Minimum direct gaps of crystals that contain lithium

The table holds calculated minimum direct gaps. It covers 10 crystals that contain lithium. The calculations used PW91 in FLEUR MaX-R8.1. The crystal structures were relaxed beforehand with a different method, PBE. The mass column needs no calculation. The formula fixes it.

```
crystal             mean atomic mass (u)  minimum direct gap (eV)
LiScF4 (R-3m)                         21                     5.91
LiCl (rock salt)                      21                     6.28
Li2SnF6 (P-31m)                       27                     5.10
LiAg3Br4 (C2/m)                       81                     1.24
Ba2NaLiSb2 (P-62m)                    91                     0.79
Li2PdO2 (Immm)                        30                     1.70
LiAg3Cl4 (C2/m)                       59                     1.47
Na2LiInP2 (P-4m2)                     38                     0.43
LiAg3I4 (C2/m)                       105                     1.29
LiBr (NiAs type)                      43                     4.89
```

There is a negative tendency. Where the minimum direct gap is larger, the mean atomic mass is mostly lower. Compare LiAg3I4 and Na2LiInP2. The minimum direct gap of LiAg3I4 is larger: 1.29 eV against 0.43 eV. But its mean atomic mass is higher: 105 u against 38 u.